## Outward shift of the neighbours, defect formation energy and maximum shift of a host atom of aluminium vacancies in crystals that contain nitrogen

The data set covers 15 aluminium vacancies in crystals that contain nitrogen. For each of them the table gives the outward shift of the neighbours, defect formation energy and maximum shift of a host atom, calculated with PET-OMat-S in UPET 0.3.1.

<table>
<tr><th>crystal</th><th>crystal structure</th><th>defect</th><th>mean outward shift of neighbours (Å)</th><th>defect formation energy (eV)</th><th>max. shift of a host atom (Å)</th></tr>
<tr><td>Al2InN3</td><td>P3m1</td><td>Al vacancy (site 3 of 4), cell of 35 atoms</td><td>0.40</td><td>8.0</td><td>0.5</td></tr>
<tr><td>Al5InN6</td><td>R3</td><td>Al vacancy (site 1 of 3), cell of 23 atoms</td><td>0.30</td><td>8.9</td><td>0.4</td></tr>
<tr><td>Al4GaInN6</td><td>P3m1</td><td>Al vacancy (site 3 of 4), cell of 35 atoms</td><td>0.30</td><td>8.7</td><td>0.3</td></tr>
<tr><td>Al4Ga3InN8</td><td>Pm</td><td>Al vacancy (site 1 of 4), cell of 31 atoms</td><td>0.25</td><td>8.5</td><td>0.3</td></tr>
<tr><td>ScAl3Ga2N6</td><td>Cm</td><td>Al vacancy (site 1 of 3), cell of 35 atoms</td><td>0.22</td><td>9.1</td><td>0.2</td></tr>
<tr><td>YSc2Al2N5</td><td>C2/m</td><td>Al vacancy, cell of 29 atoms</td><td>0.21</td><td>7.0</td><td>0.3</td></tr>
<tr><td>Sc4Al3GaN8</td><td>Pm</td><td>Al vacancy (site 1 of 3), cell of 31 atoms</td><td>0.19</td><td>6.6</td><td>0.3</td></tr>
<tr><td>Al5GaN6</td><td>Cm</td><td>Al vacancy (site 2 of 5), cell of 35 atoms</td><td>0.19</td><td>9.4</td><td>0.2</td></tr>
<tr><td>Sc3AlN4</td><td>Pmmm</td><td>Al vacancy, +0.75% biaxial strain in the (100) plane, cell of 31 atoms</td><td>0.18</td><td>6.9</td><td>0.3</td></tr>
<tr><td>Al6C3N2</td><td>R-3m</td><td>Al vacancy (next to 1 C and 3 N), cell of 32 atoms</td><td>0.16</td><td>5.3</td><td>0.7</td></tr>
<tr><td>Al4InN5</td><td>R-3m</td><td>Al vacancy (site 2 of 2), cell of 39 atoms</td><td>0.09</td><td>7.3</td><td>0.1</td></tr>
<tr><td>AlIn2PN2</td><td>Cm</td><td>Al vacancy (next to 1 N), cell of 35 atoms</td><td>0.09</td><td>5.2</td><td>0.7</td></tr>
<tr><td>Al3B5N8</td><td>Cm</td><td>Al vacancy (site 1 of 3), cell of 31 atoms</td><td>0.03</td><td>6.8</td><td>0.2</td></tr>
<tr><td>AlIn2Sb2N</td><td>P3m1</td><td>Al vacancy, cell of 23 atoms</td><td>0.01</td><td>2.8</td><td>0.3</td></tr>
<tr><td>Al2In5P5N2</td><td>Imm2</td><td>Al vacancy (next to 4 P), cell of 27 atoms</td><td>-0.44</td><td>4.1</td><td>1.6</td></tr>
</table>

Of all the crystals here, the Al vacancy in Al2InN3 has the largest outward shift of the neighbours (0.40 Å) and the Al vacancy in Al2In5P5N2 the smallest outward shift of the neighbours (-0.44 Å). As a rule, the defect formation energy is higher where the outward shift of the neighbours is larger, though not in every case. Against this tendency, the defect formation energy of the Al vacancy in Al2InN3 (8.0 eV) is lower than that of the Al vacancy in Al5GaN6 (9.4 eV), although the Al vacancy in Al2InN3 has a larger outward shift of the neighbours (0.40 Å against 0.19 Å). I see the same kind of exception for the Al vacancy in Sc4Al3GaN8 and the Al vacancy in Al4InN5. With 0.19 Å, the Al vacancy in Sc4Al3GaN8 has a larger outward shift of the neighbours than the Al vacancy in Al4InN5 with 0.09 Å, but its defect formation energy of 6.6 eV is lower than the 7.3 eV of the Al vacancy in Al4InN5. The defects are neutral, and their energies are for atoms exchanged with the pure elements.